The distance to the site's neighbours and gap between filled and empty levels of titanium-doped crystals

For 11 titanium-doped crystals I calculated the distance to the site's neighbours and gap between filled and empty levels with HSE06, running the calculations in the unnamed plane-wave code. The results are in the table that follows.

```json
[
  {"crystal": "MgMnCr4Se8", "crystal structure": "F-43m", "defect": "Ti-doped, cell of 28 atoms", "mean distance to neighbours (Å)": 2.6115, "gap between filled and empty levels (eV)": 1.259},
  {"crystal": "In2Si2O7", "crystal structure": "C2/m", "defect": "Ti-doped, cell of 44 atoms", "mean distance to neighbours (Å)": 2.0838, "gap between filled and empty levels (eV)": 2.158},
  {"crystal": "ZnS", "crystal structure": "P6_3mc", "defect": "Ti-doped, cell of 32 atoms", "mean distance to neighbours (Å)": 2.4472, "gap between filled and empty levels (eV)": 1.454},
  {"crystal": "MgBi2O6", "crystal structure": "P4_2/mnm", "defect": "Ti-doped, cell of 36 atoms", "mean distance to neighbours (Å)": 1.9747, "gap between filled and empty levels (eV)": 0.000},
  {"crystal": "ScVO4", "crystal structure": "I4_1/amd", "defect": "Ti-doped, cell of 48 atoms", "mean distance to neighbours (Å)": 1.7922, "gap between filled and empty levels (eV)": 0.714},
  {"crystal": "SnO2", "crystal structure": "P4_2/mnm", "defect": "Ti-doped, cell of 24 atoms", "mean distance to neighbours (Å)": 1.9783, "gap between filled and empty levels (eV)": 3.474},
  {"crystal": "LaCO", "crystal structure": "C2/m", "defect": "Ti-doped, cell of 24 atoms", "mean distance to neighbours (Å)": 1.9672, "gap between filled and empty levels (eV)": 0.613},
  {"crystal": "BaMoO4", "crystal structure": "I4_1/a", "defect": "Ti-doped, cell of 24 atoms", "mean distance to neighbours (Å)": 1.8302, "gap between filled and empty levels (eV)": 2.178},
  {"crystal": "TaAs", "crystal structure": "I4_1md", "defect": "Ti-doped, cell of 36 atoms", "mean distance to neighbours (Å)": 2.5829, "gap between filled and empty levels (eV)": 0.000},
  {"crystal": "GaInTe2", "crystal structure": "I4/mcm", "defect": "Ti-doped, cell of 32 atoms", "mean distance to neighbours (Å)": 2.6180, "gap between filled and empty levels (eV)": 0.000},
  {"crystal": "BaHfN2", "crystal structure": "P4/nmm", "defect": "Ti-doped, cell of 32 atoms", "mean distance to neighbours (Å)": 2.0558, "gap between filled and empty levels (eV)": 2.250}
]
```

As far as this table goes, the distance to the site's neighbours does not follow the gap between filled and empty levels in any recognisable way. If I take the 6 crystals that contain oxygen, their distances to the site's neighbours average 1.9377 Å. For the rest of the table the average is 2.4631 Å.